This table holds calculated minimum optical phonon frequency, density and lattice parameter c for 8 crystals of space group P312 that contain fluorine. The calculations used PET-MAD-S 1.6 and were run in UPET 0.3.1.

| crystal | min. optical phonon at Γ (cm⁻¹) | density (g/cm³) | c (Å) |
|---|---|---|---|
| LiZnAlF6 | 144.7 | 3.97 | 4.4086 |
| CaLiAlF6 | 134.3 | 3.00 | 4.8530 |
| LiMgAlF6 | 191.4 | 3.26 | 4.3927 |
| BaNaGaF6 | 45.5 | 3.95 | 5.4411 |
| SrLiAlF6 | 93.2 | 3.42 | 5.1497 |
| BaLiGaF6 | 52.6 | 4.16 | 5.5697 |
| BaGaAgF6 | -34.1 | 4.66 | 5.2725 |
| BaGaCuF6 | -35.2 | 4.47 | 5.4241 |

A higher density tends to go with a lower minimum optical phonon frequency. This is a tendency, not a strict rule. The tendency does not hold for LiZnAlF6 and SrLiAlF6. Here LiZnAlF6 has the higher density, 3.97 g/cm³ against 3.42 g/cm³, but a higher minimum optical phonon frequency, 144.7 cm⁻¹ against 93.2 cm⁻¹. Of the crystals listed, 4 contain gallium. Their mean density is 4.31 g/cm³, against 3.41 g/cm³ for the others.

Phonon frequencies are listed in the table. Any negative value denotes an imaginary frequency. This indicates that the structure is unstable in its present form.